Calculated transverse speed of sound and shear modulus for crystals of space group Amm2

Below are transverse speed of sound and shear modulus for 11 crystals of space group Amm2. They come from calculations with MACE-MPA-0, carried out in MACE.

```
crystal        transverse speed of sound (km/s)  shear modulus (GPa)
Cu4Hg2GeSnSe8                               1.7                18.03
Mg2Zn2TeS3                                  2.3                18.64
Ga3InSb3As                                  2.0                21.95
Ni2Cu3AgSn2                                 2.0                37.21
Al3NiCuPt                                   2.3                42.67
CuAg6Pt7                                    1.8                47.64
Ni3Cu3Sn2                                   2.3                49.15
TiAl4Co                                     3.8                57.72
Al7Co4CuRh2                                 3.7                89.50
ScZr2Ru3P3                                  3.5                89.89
Hf3VCN3                                     3.5               142.40
```

- Hf3VCN3 has the highest shear modulus here, at 142.40 GPa, and Cu4Hg2GeSnSe8 the lowest, at 18.03 GPa.
- There is a tendency for shear modulus and transverse speed of sound to go up together, with some exceptions.
- The tendency does not hold for CuAg6Pt7 and Mg2Zn2TeS3. Although CuAg6Pt7 has the higher shear modulus, 47.64 GPa compared with 18.64 GPa, its transverse speed of sound of 1.8 km/s is lower than the 2.3 km/s of Mg2Zn2TeS3.
- Hf3VCN3 likewise does not follow the pattern when set beside TiAl4Co. With 142.40 GPa against 57.72 GPa, its shear modulus is higher, while its transverse speed of sound is lower: 3.5 km/s for Hf3VCN3 and 3.8 km/s for TiAl4Co.